The table listed the density, minimum direct gap and mean nearest-neighbour distance of 19 crystals of four elements, calculated with PBEsol in the unnamed code. The mean atomic mass was not a calculated result. It followed directly from the chemical formula.

```
crystal	density (g/cm³)	mean atomic mass (u)	minimum direct gap (eV)	mean nearest-neighbour distance (Å)
Mg3ZnSi2O8 (R-3m)	4.03	23	3.7	1.7831
KAl4IO6 (P6/mmm)	2.54	31	1.8	1.9986
TiSi2Ge3N8 (Pm)	4.31	31	2.3	1.7853
NaNbSO2 (P4/mmm)	3.93	36	0.9	2.2245
Mg2HfGeO6 (R3)	6.22	40	4.0	1.9585
Mg2ZrHfO6 (P4/mmm)	5.14	41	1.1	2.1939
ScInCu2O4 (P-3m1)	5.57	44	1.1	1.8953
Na2La2Zr3O10 (I4/mmm)	5.13	45	3.3	2.1018
HfTiSi2S8 (I-4m2)	3.79	45	1.1	2.1936
SrCu2SiS4 (I-42m)	4.02	46	1.3	2.2820
AlGaAg2O4 (R-3m)	6.84	47	2.3	1.9897
SrTi2PbO6 (P4mm)	6.73	49	2.4	2.0477
Sr2TaGaO6 (I4/m)	7.12	52	4.2	2.1025
BaTi2PbO6 (R3m)	7.12	54	2.5	2.0240
RbY2CuS4 (Cmcm)	4.19	57	1.0	2.5663
Zn4CdSe2S3 (R3m)	4.85	63	1.3	2.3585
CsAgMoS4 (F-43m)	2.59	66	1.8	2.5301
Ge6Te2Se3S (Cm)	5.78	80	0.3	2.6520
Zn5Cd5Te8S2 (Cm)	5.65	99	0.3	2.5990
```

A larger mean nearest-neighbour distance mostly went together with a higher mean atomic mass. Compared with AlGaAg2O4, NaNbSO2 had a larger mean nearest-neighbour distance, 2.2245 Å against 1.9897 Å, but a lower mean atomic mass, 36 u against 47 u, contrary to the tendency. With a mean nearest-neighbour distance of 2.5663 Å, RbY2CuS4 was close to Zn5Cd5Te8S2 (2.5990 Å), but its mean atomic mass of 57 u differed clearly from the 99 u of Zn5Cd5Te8S2. No crystal in the table exceeded Ge6Te2Se3S in mean nearest-neighbour distance, which came to 2.6520 Å, and none fell below Mg3ZnSi2O8, at 1.7831 Å.